**Formation energy and phonon-limited electron mobility at 300 K across a set of crystals of three elements**

These 9 crystals of three elements are listed with their formation energy and phonon-limited electron mobility at 300 K, which we calculated with r2SCAN in VASP. The mobility also draws on other calculations: HSE06 bands from VASP, and GGA electron–phonon couplings from Quantum ESPRESSO.

```
crystal,formation energy (eV/atom),electron mobility at 300 K (cm²/(V s))
Sr2CaS3 (P-3m1),-2.454,57.7
SrPbTe2 (R-3m),-1.253,158.8
NaSrAs (half-Heusler),-1.050,284.5
AlAgS2 (P-4m2),-0.885,347.9
ScAuGe (half-Heusler),-0.786,197.2
Al2CS (I-42d),-0.759,478.2
ZrInAu (half-Heusler),-0.624,494.2
TiGaAu (half-Heusler),-0.482,212.5
TaRuSb (half-Heusler),-0.464,372.5
```

A higher formation energy usually comes with a higher phonon-limited electron mobility at 300 K here, with some exceptions. Take ScAuGe and NaSrAs: the formation energy is higher for ScAuGe (−0.786 eV/atom against −1.050 eV/atom), but the phonon-limited electron mobility at 300 K is lower (197.2 cm²/(V s) against 284.5 cm²/(V s)). The mean phonon-limited electron mobility at 300 K is 167.0 cm²/(V s) for the 3 crystals that contain strontium and 350.4 cm²/(V s) for all the others.